Computed values for crystals of space group Fm-3m: shear modulus, elastic constant C44 and elastic constant C11

With PBEsol in the unnamed code, the shear modulus, elastic constant C44 and elastic constant C11 were calculated for 11 crystals of space group Fm-3m. The results are listed in the table.

```
crystal    shear modulus (GPa)  C44 (GPa)  C11 (GPa)
TiIr7                    232.9     286.18      586.1
AlIr7                    208.1     257.28      553.0
CuPt7                     89.5     108.33      365.0
KBaV2O6                  126.2     135.25      344.6
Ba2TiSiO6                124.7     162.79      304.2
Sr2ZrPbO6                 68.1      51.96      280.7
Ba2GaOsO6                 87.1     104.45      258.6
AlAg7                     40.9      61.01      149.5
Sc6In2O                   46.5      58.17      127.1
YCd3                      26.7      41.47       87.4
ThGa12                    22.1      41.47       74.3
```

A tendency is seen between elastic constant C44 and shear modulus. Where the elastic constant C44 is higher, the shear modulus is mostly higher too. AlAg7 is an exception. Its elastic constant C44 is higher than that of Sr2ZrPbO6 (61.01 GPa against 51.96 GPa). Yet its shear modulus, 40.9 GPa, is lower than that of Sr2ZrPbO6, 68.1 GPa.